Crystals of space group Cm compared by band gaps

For 16 crystals of space group Cm, the band gaps shown below come from calculations with r2SCAN+rVV10, run in VASP 6.6.1. Before these calculations, the crystal structures had been relaxed with PBEsol. No calculation was needed for the mean atomic mass, which the formula determines.

| crystal | band gap (eV) | mean atomic mass (u) |
|---|---|---|
| Sc3InO6 | 4.174 | 34.57 |
| Y2Sc2AlN5 | 0.835 | 36.47 |
| Sc4AlGaIn2N8 | 1.414 | 38.64 |
| Y2ScAlGaN5 | 1.336 | 38.95 |
| Mg2HfGeO6 | 3.697 | 39.57 |
| Cs4LiV2AgO8 | 3.401 | 54.77 |
| Ti3Ta2CN4 | 0.000 | 57.35 |
| Al2Ga3Sb3P2 | 0.691 | 69.04 |
| NbWAsP3 | 0.000 | 74.10 |
| Ga4Sb2AsP | 0.588 | 78.54 |
| ScGa2In3As6 | 0.599 | 81.53 |
| Al3Ga2InSb6 | 0.751 | 88.81 |
| Ga2In2SbAs3 | 0.000 | 89.45 |
| In4BSb3As2 | 0.000 | 98.52 |
| CsAuBr2Cl | 0.340 | 105.03 |
| Hg4TeSe2S | 0.291 | 140.00 |

On average, the band gap comes to 3.757 eV for the 3 crystals that contain oxygen, and to 0.527 eV for the rest. Where the band gap is larger, the mean atomic mass is mostly lower. The tendency has exceptions, among them Al3Ga2InSb6 and Ti3Ta2CN4. Although the band gap of Al3Ga2InSb6 is larger, at 0.751 eV against 0.000 eV, its mean atomic mass is higher: 88.81 u against 57.35 u. The comparison of CsAuBr2Cl with NbWAsP3 runs against the trend as well. Although CsAuBr2Cl has the larger band gap (0.340 eV versus 0.000 eV), the mean atomic mass of CsAuBr2Cl, at 105.03 u, is higher than the 74.10 u found for NbWAsP3.